For 12 crystals of two elements, we calculated the Poisson's ratio and Young's modulus. The calculations used PBEsol and were carried out in CP2K.

| crystal | Poisson's ratio | Young's modulus (GPa) |
|---|---|---|
| PtSb (NiAs type) | 0.374 | 103 |
| NbSi2 (P6_222) | 0.188 | 353 |
| HfN (NiAs type) | 0.235 | 447 |
| Ge3Pb (Cm) | 0.294 | 59 |
| Pd3Se2 (R32) | 0.355 | 93 |
| RuO2 (Pa-3) | 0.279 | 413 |
| HfB2 (P6/mmm) | 0.129 | 583 |
| HfAl (P4/mmm) | 0.262 | 164 |
| TiTc (CsCl type) | 0.339 | 214 |
| In2Au (antifluorite) | 0.357 | 62 |
| CdS (zinc blende) | 0.370 | 48 |
| Al3Cu (Cu3Au type) | 0.329 | 100 |

At the top of the Poisson's ratio scale sits PtSb, with 0.374. At the bottom sits HfB2, with 0.129. As a rule, the Young's modulus is lower where the Poisson's ratio is higher. PtSb and Ge3Pb go against this tendency. PtSb has the higher Poisson's ratio, 0.374 against 0.294. Yet its Young's modulus is higher, 103 GPa against 59 GPa. Crystals that contain hafnium number 3 here. They have a mean Poisson's ratio of 0.209, while the others have one of 0.321.